## Crystals of space group P1 that contain sulfur: calculated lattice parameter b and lattice parameter a

The table lists the lattice parameter b and lattice parameter a of 10 crystals of space group P1 that contain sulfur, calculated at the PBE level with SIESTA.

```
crystal          b (Å)   a (Å)
ZrVTeS7         5.8147  5.4780
AlGaIn2SeS5     6.4965  6.4877
Zn3Cd2HgS6      6.9987  6.5989
AlGaIn2Se3S3    6.6134  6.5991
Zn3CdHg2S6      7.0058  6.6128
AlGaIn2Se4S2    6.6782  6.6568
MgZn2HgSe2S2    8.2598  7.1349
Mg3Zn3Hg2Se4S4  8.2976  7.1678
Mg5ZnHg2Se4S4   8.3705  7.2589
InAgTeS         7.5888  7.5781
```

A larger lattice parameter b is, for the most part, accompanied by a larger lattice parameter a. One departure from the trend concerns Mg3Zn3Hg2Se4S4 and InAgTeS: the lattice parameter b of Mg3Zn3Hg2Se4S4 is larger (8.2976 Å versus 7.5888 Å), yet its lattice parameter a (7.1678 Å) is smaller than that of InAgTeS (7.5781 Å).

Calculations of this sort leave open whether all the crystals can be produced, as some of them have not been realised beyond theory.